We calculated the substitution energy, change in volume per atom and distance to the site's neighbours of 7 arsenic-doped crystals that contain silicon with PBE, using VASP, and list them in the table.

```
crystal   crystal structure                                                               defect  substitution energy (eV)  change in volume (%)  mean distance to neighbours (Å)
NbSiC2                 P3m1                                           As-doped, cell of 32 atoms                       1.3                 4.087                            2.285
Si3Sn                 P-4m2                                           As-doped, cell of 32 atoms                       0.3                -1.703                            2.470
SiGe                  I-4m2  As-doped, −0.8% biaxial strain in the (001) plane, cell of 30 atoms                       0.5                 0.484                            2.475
Ba2AgSi3               Fddd                                           As-doped, cell of 24 atoms                      -0.6                 0.197                            2.577
CoSi                  P2_13                                           As-doped, cell of 32 atoms                       1.5                 0.998                            2.579
HfTiSi2              P2_1/m                                           As-doped, cell of 32 atoms                       0.5                 0.445                            2.680
PdSi                  P2_13                                           As-doped, cell of 32 atoms                       0.4                 1.100                            2.875
```

Of the crystals in the table, As-doped NbSiC2 has the largest change in volume per atom, at 4.087 %, while As-doped Si3Sn has the smallest, at -1.703 %. Crystals with a larger change in volume per atom tend to have a higher substitution energy as well. Not every pair fits, however. Compared with As-doped SiGe, As-doped PdSi has the larger change in volume per atom, 1.100 % against 0.484 %, and still its substitution energy of 0.4 eV is lower than the 0.5 eV of As-doped SiGe. The defect energies are for neutral defects, with atoms exchanged with the pure elements.